### Table of band gap, electron affinity and ionisation energy for films with (010) faces that contain arsenic

Using VASP 6.6.1 with HSE06+D3(BJ), we computed band gap, electron affinity and ionisation energy for 6 films with (010) faces that contain arsenic. The values follow. Structures were relaxed beforehand with r2SCAN.

```
crystal	crystal structure	film	band gap (eV)	electron affinity (eV)	ionisation energy (eV)
Ga4Sb3As(010)	Cm	10.6 Å	1.1	3.867	4.99
Ga3Sb2As(010)	Imm2	19.0 Å	1.0	3.940	4.92
In3AsPN(010)	Cm	8.1 Å	1.6	4.045	5.61
GaIn2SbAs2(010)	Imm2	6.4 Å	0.8	4.080	4.86
GaIn2Sb2As(010)	Imm2	13.3 Å	0.6	4.190	4.83
Al2InSb2As(010)	Cm	6.6 Å	0.8	4.516	5.33
```

In3AsPN(010) shows the highest ionisation energy here (5.61 eV), while GaIn2Sb2As(010) shows the lowest (4.83 eV). Crystals whose band gap is larger tend to have a higher ionisation energy as well. One case against the tendency is Ga3Sb2As(010) versus Al2InSb2As(010): band gap 1.0 eV against 0.8 eV, but ionisation energy 4.92 eV against 5.33 eV, so the ionisation energy of Ga3Sb2As(010) is lower.